Point defects in crystals that contain sulfur and their calculated change in volume per atom and distance to the site's neighbours

Calculations with rev-vdW-DF2 in VASP give the change in volume per atom and distance to the site's neighbours listed below for 11 point defects in crystals that contain sulfur.

```
crystal     crystal structure                      defect  change in volume (%)  mean distance to neighbours (Å)
TiSnSe3S                   Pm                    16.7% As                 7.063                            2.662
Nb2W2SeS7                P3m1                    14.3% Sb                 3.018                            3.012
NbMoSe2S2                P3m1   I-doped, cell of 24 atoms                 2.176                            2.821
HgPbS2                    R3m                    12.5% As                 1.094                            2.632
WMoTe2S2                 P3m1  Ta-doped, cell of 24 atoms                 0.647                            2.611
Sn4SeS3                  Imm2  Sb-doped, cell of 24 atoms                -0.406                            2.757
WMo3S8                   Imm2  Fe-doped, cell of 24 atoms                -0.632                            2.340
WSeS                    P-3m1  As-doped, cell of 24 atoms                -0.772                            2.561
Sn4SeS7                  P3m1   P-doped, cell of 36 atoms                -0.811                            2.610
MnBi2Te2S2                R3m                      25% Sn                -2.316                            2.909
Hf3Te3Se2S               P3m1                    16.7% Cl                -2.379                            2.665
```

The largest change in volume per atom in the table belongs to TiSnSe3S with 16.7% As, at 7.063 %, and the smallest to Hf3Te3Se2S with 16.7% Cl, at -2.379 %. The change in volume per atom and the distance to the site's neighbours show no clear relation in this table.